Computed band gap and minimum optical phonon frequency for crystals that contain aluminium

Below are band gap and minimum optical phonon frequency of 9 crystals that contain aluminium, calculated with RPBE using GPAW.

| crystal | structure | band gap (eV) | min. optical phonon at Γ (cm⁻¹) |
|---|---|---|---|
| Al2PN | P3m1 | 0.000 | 149 |
| Al2Pt | antifluorite | 0.000 | 225 |
| Al3Co | P4/mmm | 0.000 | 92 |
| AlGaBi2 | P-4m2 | 0.000 | 38 |
| GaAlSb2 | P-4m2 | 0.316 | 61 |
| AlBP2 | P3m1 | 0.594 | 133 |
| Al2SbAs | P-4m2 | 0.751 | 82 |
| Al2AsP | P-4m2 | 1.389 | 124 |
| Al2AsP | R3m | 1.533 | 93 |

The highest minimum optical phonon frequency belongs to Al2Pt (225 cm⁻¹) and the lowest to AlGaBi2 (38 cm⁻¹). Sorting by the minimum optical phonon frequency does not sort the band gap in any clear way. Similar minimum optical phonon frequency does not mean similar band gap: Al3Co and Al2AsP (R3m) have 92 cm⁻¹ and 93 cm⁻¹, but 0.000 eV and 1.533 eV. With RPBE, calculated band gaps tend to come out below the measured values.